The table below lists the lattice parameter a, bulk modulus, Young's modulus and transverse speed of sound of 12 crystals of the Cu3Au type that contain nickel, all calculated with EAM in LAMMPS 22 Jul 2025.

| crystal | a (Å) | bulk modulus (GPa) | Young's modulus (GPa) | transverse speed of sound (km/s) |
|---|---|---|---|---|
| AlNi3 | 3.53 | 184.55 | 189 | 3.050 |
| Ni3Cu | 3.54 | 168.19 | 212 | 3.027 |
| Ni3Pt | 3.58 | 211.05 | 189 | 2.283 |
| NiCu3 | 3.59 | 132.58 | 159 | 2.618 |
| Ni3Pd | 3.64 | 157.12 | 166 | 2.533 |
| Ni3Au | 3.67 | 145.77 | 134 | 1.992 |
| ZrNi3 | 3.71 | 134.19 | 146 | 2.532 |
| Al3Ni | 3.80 | 142.49 | 175 | 4.001 |
| NiPt3 | 3.81 | 265.32 | 204 | 1.963 |
| NiPd3 | 3.83 | 183.02 | 145 | 2.179 |
| NiAu3 | 3.97 | 164.41 | 108 | 1.497 |
| NiAg3 | 3.99 | 118.35 | 110 | 2.019 |

The lattice parameter a runs against the Young's modulus here. In most pairs of crystals, the one with the higher Young's modulus has the smaller lattice parameter a. NiPt3 and NiCu3 are an example that does not fit. Although the Young's modulus of NiPt3 is higher (204 GPa, versus 159 GPa for NiCu3), its lattice parameter a is larger (3.81 Å, versus 3.59 Å).